Calculated energy above the bulk and mean nearest-neighbour distance of single layers

In the table that follows, 8 single layers are listed together with their energy above the bulk and mean nearest-neighbour distance, as calculated with PET-MAD-S 1.6+D3(BJ) in UPET.

| crystal | energy above the bulk (J/m²) | mean nearest-neighbour distance (Å) |
|---|---|---|
| W2MoS6 | 0.50 | 2.41 |
| W4SeS7 | 0.49 | 2.42 |
| NbReMoS6 | 0.47 | 2.40 |
| Hf3TiSe8 | 0.37 | 2.61 |
| Hf2TiSnS8 | 0.35 | 2.50 |
| MgSbSe3 | 0.34 | 2.54 |
| In3Se2S | 0.30 | 2.59 |
| In2Se3 | 0.21 | 2.59 |

At one end of the range lies W2MoS6, with an energy above the bulk of 0.50 J/m², and at the other end lies In2Se3, with an energy above the bulk of 0.21 J/m². The energy above the bulk and the mean nearest-neighbour distance are broadly related in the opposite sense, a higher energy above the bulk usually going with a smaller mean nearest-neighbour distance. Comparison of Hf3TiSe8 with MgSbSe3 shows a departure from this pattern. The energy above the bulk of Hf3TiSe8 is higher (0.37 J/m² compared with 0.34 J/m²), whereas its mean nearest-neighbour distance is larger (2.61 Å compared with 2.54 Å). Of the crystals listed, 5 contain sulfur. Their mean energy above the bulk is 0.42 J/m², against 0.31 J/m² for the others.